For 8 crystals of space group R-3m, the table lists maximum zone-centre phonon frequency without LO shift, elastic constant C33 and longitudinal speed of sound as calculated at the PET-OMAD-S level in UPET 0.3.1.

| crystal | max. phonon at Γ, no LO shift (cm⁻¹) | C33 (GPa) | longitudinal speed of sound (km/s) |
|---|---|---|---|
| RbLuSe2 | 166.0 | 79 | 3.42 |
| Sn4TeS3 | 217.3 | 66 | 3.84 |
| CsLaS2 | 220.7 | 72 | 3.74 |
| Al3Ag | 326.4 | 134 | 5.30 |
| HfTiB2 | 525.3 | 201 | 5.58 |
| GaAuO2 | 642.5 | 437 | 4.89 |
| Sc2AlInN4 | 665.3 | 409 | 8.06 |
| ZnB12C2 | 1090.2 | 650 | 12.00 |

ZnB12C2 has the highest longitudinal speed of sound in the table, at 12.00 km/s, and RbLuSe2 the lowest, at 3.42 km/s. On the whole, the maximum zone-centre phonon frequency without LO shift rises with the longitudinal speed of sound, though not for every pair. The tendency does not hold for Sn4TeS3 and CsLaS2. Although Sn4TeS3 has the higher longitudinal speed of sound, 3.84 km/s compared with 3.74 km/s, its maximum zone-centre phonon frequency without LO shift of 217.3 cm⁻¹ is lower than the 220.7 cm⁻¹ of CsLaS2.